**Computed mean nearest-neighbour distance and density for crystals of space group I-4m2 that contain phosphorus**

What we had here were 11 crystals of space group I-4m2 that contain phosphorus, and for each of them we calculated the mean nearest-neighbour distance and density with GFN1-xTB, using tblite 0.8.0.

<table>
<tr><th>crystal</th><th>mean nearest-neighbour distance (Å)</th><th>density (g/cm³)</th></tr>
<tr><td>In3As2P</td><td>2.61</td><td>5.3</td></tr>
<tr><td>In5SbAs2P2</td><td>2.62</td><td>5.3</td></tr>
<tr><td>In3AsP2</td><td>2.59</td><td>4.9</td></tr>
<tr><td>In5SbP4</td><td>2.61</td><td>4.9</td></tr>
<tr><td>AlGa4As4P</td><td>2.46</td><td>4.6</td></tr>
<tr><td>AlGa4As3P2</td><td>2.44</td><td>4.3</td></tr>
<tr><td>Al2InAs2P</td><td>2.43</td><td>4.2</td></tr>
<tr><td>Al5As3P2</td><td>2.39</td><td>3.3</td></tr>
<tr><td>B3PN2</td><td>1.68</td><td>3.2</td></tr>
<tr><td>Al2Ga3P5</td><td>2.42</td><td>3.2</td></tr>
<tr><td>Al3Ga2P5</td><td>2.41</td><td>2.9</td></tr>
</table>

Of all the crystals, In5SbAs2P2 had the largest mean nearest-neighbour distance, 2.62 Å, and B3PN2 had the smallest mean nearest-neighbour distance, 1.68 Å. There was a rough trend: a higher density tended to come with a larger mean nearest-neighbour distance. One exception was Al5As3P2 against Al2Ga3P5. Al5As3P2 had the higher density (3.3 g/cm³ against 3.2 g/cm³), yet its mean nearest-neighbour distance was smaller, 2.39 Å against 2.42 Å.